## Results for crystals of space group Pnma: maximum zone-centre phonon frequency without LO shift and mean nearest-neighbour distance

Each row of the table is one of 7 crystals of space group Pnma. The columns hold maximum zone-centre phonon frequency without LO shift and mean nearest-neighbour distance, and these were computed in VASP with PBE.

```
crystal	max. phonon at Γ, no LO shift (cm⁻¹)	mean nearest-neighbour distance (Å)
NaTaO3	915	2.0861
TiPtSi	433	2.4832
IrSi	422	2.4256
HfSi	394	2.5904
MgAgP	302	2.5752
CaMgSi	286	2.8604
SrCaSi	232	3.1201
```

On the whole, a larger mean nearest-neighbour distance goes with a lower maximum zone-centre phonon frequency without LO shift in this table. A few crystals may not follow this. TiPtSi and IrSi go against this tendency. TiPtSi has the larger mean nearest-neighbour distance of the two (2.4832 Å and 2.4256 Å), but its maximum zone-centre phonon frequency without LO shift of 433 cm⁻¹ is higher than that of IrSi, which is 422 cm⁻¹.